The calculations used PW91 in SIESTA and cover 8 crystals with the zinc-blende structure. For each, the table gives the density, elastic constant C44 and lattice parameter a.

| crystal | density (g/cm³) | C44 (GPa) | a (Å) |
|---|---|---|---|
| ZnO | 5.497 | 56.3 | 4.6157 |
| GeSn | 5.207 | 35.4 | 6.2493 |
| InP | 4.519 | 41.1 | 5.9842 |
| CdSe | 5.434 | 21.4 | 6.1616 |
| CdTe | 5.499 | 18.5 | 6.6184 |
| CdO | 6.270 | 33.4 | 5.1430 |
| CdS | 4.682 | 24.9 | 5.8958 |
| InN | 6.488 | 70.6 | 5.0901 |

InN shows the highest elastic constant C44, 70.6 GPa. At the other end, CdTe has the lowest elastic constant C44, 18.5 GPa. On the whole, the elastic constant C44 and the lattice parameter a move in opposite directions, with a higher elastic constant C44 mostly matching a smaller lattice parameter a. GeSn and CdS run against this tendency. GeSn has the higher elastic constant C44 of the two (35.4 GPa against 24.9 GPa), yet its lattice parameter a is larger (6.2493 Å against 5.8958 Å). The same kind of deviation occurs for InP and CdO. InP shows the higher elastic constant C44 of the two, 41.1 GPa compared with 33.4 GPa. Its lattice parameter a is still larger than that of CdO, 5.9842 Å compared with 5.1430 Å.